Here are volume per atom and band gap of 12 crystals that contain selenium. Every number comes from a PBEsol calculation in SIESTA.

```
crystal,structure,volume per atom (Å³),band gap (eV)
K2Se,antifluorite,36.249,2.254
GeSn2Te2Se,P3m1,28.493,0.208
MgHgSe2,R3m,28.172,0.372
CsAu3Se2,P-3m1,27.974,1.489
ZnHgSe2,Cm,25.975,0.146
SrCu2SnSe4,Ama2,24.484,0.359
Cu2HgSnSe4,I-42m,24.401,0.000
Zn4TeSe3,P-43m,24.295,1.130
Na2MgSnSe4,C2/m,23.423,0.231
TaNbAl2Se8,C2/m,21.901,0.000
GaAgSeO,R3m,15.401,0.000
CoPdSeO,R3m,13.786,0.000
```

Band gap tends to follow volume per atom: the entries with a larger volume per atom mostly show a larger band gap. GeSn2Te2Se goes against this: its volume per atom is larger than that of Zn4TeSe3 (28.493 Å³ against 24.295 Å³), yet its band gap is smaller (0.208 eV against 1.130 eV).